Crystals that contain oxygen: calculated effective hole mass and band gap

For 7 crystals that contain oxygen, the effective hole mass and band gap were calculated with WC using SIESTA, and the results are collected in the table below. The crystal structures were relaxed beforehand with r2SCAN. The mean atomic mass in the table is not a calculated result but follows directly from the chemical formula. Whether each of these crystals can be made is not something this type of calculation can establish, and some exist only on paper.

| crystal | structure | hole mass (mₑ) | mean atomic mass (u) | band gap (eV) |
|---|---|---|---|---|
| CaGeH2O4 | I-42d | 2.6 | 22.34 | 4.3 |
| K2SrC2O6 | R-3m | 2.6 | 25.98 | 4.0 |
| TiZnO3 | R-3 | 1.4 | 32.25 | 3.1 |
| Y3NbO7 | Cmcm | 2.0 | 42.87 | 2.8 |
| LaY5Nb2O14 | C2/m | 1.9 | 45.15 | 2.9 |
| Sr3HfTiO7 | I4mm | 1.4 | 50.10 | 1.8 |
| La2YNbO7 | Ama2 | 1.7 | 51.97 | 3.0 |

There is a broad tendency for a higher mean atomic mass to go with a smaller band gap. For La2YNbO7 and Y3NbO7 the pattern is reversed: La2YNbO7 has the higher mean atomic mass (51.97 u vs 42.87 u) but the larger band gap (3.0 eV vs 2.8 eV). The largest band gap in the table belongs to CaGeH2O4, at 4.3 eV, and the smallest to Sr3HfTiO7, at 1.8 eV.